Computed band gap and mean nearest-neighbour distance across single layers

Using PBEsol in SIESTA, the band gap and mean nearest-neighbour distance were calculated for 13 single layers, and the results are tabulated below.

```
crystal	band gap (eV)	mean nearest-neighbour distance (Å)
Si5C3	1.19	1.87
CdSbO3	0.28	2.04
VClO	0.00	2.08
NbS2	0.00	2.47
VSn2Se5S	0.00	2.51
CoNiBr4	0.00	2.52
ZrHf2S6	1.02	2.53
Al2TeSe	1.59	2.57
In6Te3SeS2	1.50	2.66
In6Te3Se2S	1.54	2.69
W4Te7S	0.00	2.69
VCrI6	0.00	2.71
SnTe	0.60	2.92
```

The data show no evident relation between the band gap and the mean nearest-neighbour distance. SnTe has the largest mean nearest-neighbour distance (2.92 Å), while Si5C3 has the smallest mean nearest-neighbour distance (1.87 Å).